### Computed distance to the site's neighbours, change in volume per atom and substitution energy for a set of boron-doped crystals

Using UPET 0.3.1 at the PET-OMat-S level, the distance to the site's neighbours, change in volume per atom and substitution energy were computed for 10 boron-doped crystals, and the table below reports them.

| crystal | crystal structure | defect | mean distance to neighbours (Å) | change in volume (%) | substitution energy (eV) |
|---|---|---|---|---|---|
| Si4GeC3 | P-43m | B-doped, cell of 32 atoms | 1.936 | -3.68 | -2.1 |
| Si5Ge2 | R3m | B-doped, cell of 42 atoms | 2.121 | -1.93 | 0.6 |
| Al4Cu3 | C2/m | B-doped, cell of 35 atoms | 2.676 | -0.54 | 1.8 |
| Nb2InC | P6_3/mmc | B-doped, cell of 32 atoms | 2.236 | 0.50 | 0.2 |
| Nb2AlC | P6_3/mmc | B-doped, cell of 32 atoms | 2.225 | 0.54 | 0.3 |
| TaC | P6_3mc | B-doped, cell of 32 atoms | 2.162 | 0.55 | 1.1 |
| W2MoC3 | P-6m2 | B-doped, cell of 24 atoms | 2.229 | 0.67 | 0.5 |
| TiC | P6_3/mmc | B-doped, cell of 32 atoms | 2.162 | 0.93 | 1.7 |
| TiN | rock salt | B-doped, cell of 32 atoms | 2.144 | 1.01 | 2.6 |
| Ti2InN | P6_3/mmc | B-doped, cell of 32 atoms | 2.163 | 1.45 | 2.4 |

As a broad tendency, the crystals with a larger change in volume per atom are also the ones with a higher substitution energy, though not in every case. A counterexample appears with B-doped W2MoC3 and B-doped Al4Cu3: with 0.67 % against -0.54 %, B-doped W2MoC3 has the larger change in volume per atom, and still its substitution energy is lower, at 0.5 eV compared with 1.8 eV.

The tendency is broken by B-doped Nb2InC and B-doped Si5Ge2 as well, since B-doped Nb2InC has the larger change in volume per atom (0.50 % against -1.93 %) while its substitution energy, 0.2 eV, is lower than the 0.6 eV of B-doped Si5Ge2. Of the crystals in the table, B-doped Ti2InN has the largest change in volume per atom, at 1.45 %, and B-doped Si4GeC3 the smallest change in volume per atom, at -3.68 %.

Each defect is neutral, and its energy is for atoms exchanged with the pure elements.